Table of substitution energy, maximum gap near the Fermi level and maximum atomic spin moment for point defects in crystals that contain zirconium

This table collects the substitution energy, maximum gap near the Fermi level and maximum atomic spin moment of 9 point defects in crystals that contain zirconium. The values come from PBEsol calculations carried out in Quantum ESPRESSO 7.5.

```
crystal     crystal structure                                                             defect  substitution energy (eV)  max. gap near the Fermi level (eV)  max. spin moment of an atom (μB)
ZrO2                 P4_2/nmc                                          Y-doped, cell of 24 atoms                       2.2                                4.08                               0.1
ZrHfO4                   Pban                                         La-doped, cell of 24 atoms                       2.9                                4.05                               0.1
ZrHfGe2O8               I-4m2                                         Al-doped, cell of 36 atoms                      -0.7                                4.00                               0.1
ZrTiO4                  I-4m2  Sc-doped, −1% biaxial strain in the (001) plane, cell of 30 atoms                       1.4                                2.68                               0.2
ZrSi2Ge3N8               R-3m                                          C-doped, cell of 28 atoms                       3.4                                0.21                               0.3
Sr2ZrTiO6                I4/m                                          N-doped, cell of 40 atoms                       5.5                                2.09                               0.4
Ba3ZrTi2O9               Cmm2                                          N-doped, cell of 30 atoms                       5.1                                1.16                               0.6
BaZrO3                 I4/mcm                                          N-doped, cell of 30 atoms                       5.5                                2.17                               0.6
BaSrZrTiO6             P4_2/m                                          V-doped, cell of 40 atoms                       3.1                                1.46                               0.7
```

A larger maximum atomic spin moment generally goes with a higher substitution energy. Compare V-doped BaSrZrTiO6 and N-doped Sr2ZrTiO6. The maximum atomic spin moment is larger for V-doped BaSrZrTiO6 (0.7 μB) than for N-doped Sr2ZrTiO6 (0.4 μB), while the substitution energy is lower for V-doped BaSrZrTiO6 (3.1 eV) than for N-doped Sr2ZrTiO6 (5.5 eV). Likewise, the maximum atomic spin moment of Sc-doped ZrTiO4 is larger than that of La-doped ZrHfO4 (0.2 μB against 0.1 μB), but its substitution energy, at 1.4 eV, is lower than that of La-doped ZrHfO4 (2.9 eV).